**Films with (11-20) faces and their calculated density of states near the Fermi level and work function**

The following table gives calculated values of density of states near the Fermi level and work function for 10 films with (11-20) faces. The calculations were carried out in VASP at the vdW-DF-cx level. The crystal structures were taken from an earlier relaxation with PBEsol.

```
crystal            crystal structure                    film  DOS within 0.2 eV of the Fermi level (states/eV per atom)  work function (eV)
HfVN2(11-20)                   P-6m2                   8.8 Å                                                       0.54                4.02
AlCo(11-20)                     R-3m                   9.4 Å                                                       0.98                4.28
TiTaAlSi(11-20)                    –  7 Å, Al at the surface                                                       0.92                3.79
Al3AsN2(11-20)                  P3m1                   9.8 Å                                                       0.06                3.98
Hf3Ta2W5C5(11-20)                  –  8 Å, Ta at the surface                                                       0.59                4.03
TiTaSiC(11-20)                     –   7 Å, C at the surface                                                       0.62                4.81
TiTaSi2(11-20)                     –  7 Å, Si at the surface                                                       0.77                4.65
TiTaSiGe(11-20)                    –  7 Å, Ge at the surface                                                       0.80                4.67
HfWC(11-20)                        –  8 Å, Hf at the surface                                                       0.70                3.66
TiRh(11-20)                     R-3m                   8.8 Å                                                       1.08                4.02
```

Comparing the density of states near the Fermi level with the work function, we find no consistent pattern in these data.